The volume per atom and bulk modulus of crystals that contain magnesium

Calculations with AFQMC, carried out in the unnamed code, provide the volume per atom and bulk modulus of the 10 crystals that contain magnesium listed in the table below.

| crystal | volume per atom (Å³) | bulk modulus (GPa) |
|---|---|---|
| MgO (CsCl type) | 9.059 | 166 |
| MgO (rock salt) | 9.323 | 160 |
| MgBeC (half-Heusler) | 9.947 | 133 |
| MgTiO3 (cubic perovskite) | 11.002 | 208 |
| Mg2C (antifluorite) | 13.368 | 95 |
| MgS (rock salt) | 17.444 | 83 |
| MgSe (rock salt) | 20.225 | 70 |
| MgS (zinc blende) | 22.541 | 61 |
| MgSe (zinc blende) | 26.049 | 53 |
| MgTe (zinc blende) | 33.367 | 40 |

The largest volume per atom in the table belongs to MgTe, at 33.367 Å³, while the smallest is that of MgO (CsCl type), at 9.059 Å³. The bulk modulus and the volume per atom tend to move in opposite directions: crystals with a higher bulk modulus mostly show a smaller volume per atom. MgTiO3 departs from this tendency: its bulk modulus is higher than that of MgO (rock salt) (208 GPa against 160 GPa), yet its volume per atom is larger (11.002 Å³ against 9.323 Å³). The mean volume per atom is 27.319 Å³ for the 3 crystals that have the zinc-blende structure and 12.910 Å³ for those that do not.